Point defects in crystals that contain nickel: calculated outward shift of the neighbours and maximum shift of a host atom

For 10 point defects in crystals that contain nickel, the outward shift of the neighbours and maximum shift of a host atom were calculated with PET-OMat-S using UPET, and the results are collected in the table below.

| crystal | crystal structure | defect | mean outward shift of neighbours (Å) | max. shift of a host atom (Å) |
|---|---|---|---|---|
| NiCu9Pt2 | Cmmm | Ni-on-Cu antisite (site 2 of 4), cell of 24 atoms | -0.01 | 0.01 |
| NiPd | R-3m | Ni-on-Pd antisite, cell of 32 atoms | -0.04 | 0.06 |
| MnCoNi6 | P4/mmm | Ni-on-Mn antisite, cell of 32 atoms | -0.02 | 0.02 |
| NbNiSi | half-Heusler | Nb-on-Ni antisite, cell of 24 atoms | 0.09 | 0.14 |
| BeAl2Ni3 | Cmmm | Be-on-Ni antisite (12-fold site), cell of 24 atoms | 0.00 | 0.09 |
| TiAl3Ni2 | P-3m1 | Ni vacancy, cell of 23 atoms | 0.00 | 0.05 |
| Al3CoNiIr | P4mm | Ni vacancy, cell of 23 atoms | -0.02 | 0.06 |
| CoNiIrSi6 | Imm2 | Si vacancy (next to 1 Co, 1 Ir, 2 Ni and 6 Si), cell of 35 atoms | -0.03 | 0.16 |
| FeNiB2 | I-4m2 | Fe vacancy, cell of 31 atoms | -0.01 | 0.09 |
| NiAs | NiAs type | As-on-Ni antisite, cell of 32 atoms | 0.12 | 0.14 |

The outward shift of the neighbours does not appear to follow the maximum shift of a host atom in any consistent way here. The Si vacancy in CoNiIrSi6 tops the table for maximum shift of a host atom with 0.16 Å, while the Ni-on-Cu antisite in NiCu9Pt2 comes last with 0.01 Å.